**Calculated maximum shift of a host atom, defect formation energy and outward shift of the neighbours of nitrogen vacancies**

This table gives the maximum shift of a host atom, defect formation energy and outward shift of the neighbours of 15 nitrogen vacancies as calculated with MACE-MPA-0 in MACE 0.3.16.

```
crystal    crystal structure                                                    defect  max. shift of a host atom (Å)  defect formation energy (eV)  mean outward shift of neighbours (Å)
ScInN2                 P-3m1                N vacancy (next to 6 Sc), cell of 35 atoms                          0.141                          3.74                                  0.14
TaNbN                   P31m                 N vacancy (site 2 of 2), cell of 26 atoms                          0.023                          3.24                                  0.00
Ga3In2N5                  C2                 N vacancy (site 1 of 3), cell of 29 atoms                          0.355                          2.56                                 -0.06
WN                   WC type                               N vacancy, cell of 35 atoms                          0.037                          0.94                                 -0.03
YSc2In2N5               C2/m  N vacancy (next to 3 In, 1 Sc and 2 Y), cell of 29 atoms                          0.132                          2.00                                  0.02
SiGeN2O                   Cm       N vacancy (next to 1 Ge and 2 Si), cell of 29 atoms                          0.341                          3.53                                 -0.13
Si5SnN8                 R-3m                N vacancy (next to 4 Si), cell of 27 atoms                          0.126                          4.67                                  0.10
ScAlN2                P4/mmm       N vacancy (next to 4 Al and 2 Sc), cell of 31 atoms                          0.461                          1.36                                  0.12
YSc3AlN5                  Cm        N vacancy (next to 4 Sc and 2 Y), cell of 49 atoms                          0.158                          2.88                                  0.11
AlGa2N3               Cmc2_1                 N vacancy (site 2 of 3), cell of 23 atoms                          0.116                          3.85                                 -0.08
Si5GeN8                   Pm                 N vacancy (site 7 of 8), cell of 27 atoms                          0.148                          2.85                                 -0.08
Sn3N4                 P6_3/m                 N vacancy (site 2 of 2), cell of 27 atoms                          0.214                          0.43                                 -0.16
ZrHf4N5                 R-3m                 N vacancy (site 1 of 3), cell of 29 atoms                          0.044                          3.26                                  0.04
Zr2Hf3N5                Immm                 N vacancy (site 2 of 3), cell of 29 atoms                          0.051                          3.15                                  0.03
Hf2Ti6CN7             I4/mmm                 N vacancy (site 1 of 3), cell of 31 atoms                          0.104                          3.15                                  0.06
```

In these data the outward shift of the neighbours does not follow the defect formation energy in any evident way. Of all crystals in the table, the N vacancy in ScInN2 has the largest outward shift of the neighbours, at 0.14 Å, and the N vacancy in Sn3N4 the smallest, at -0.16 Å.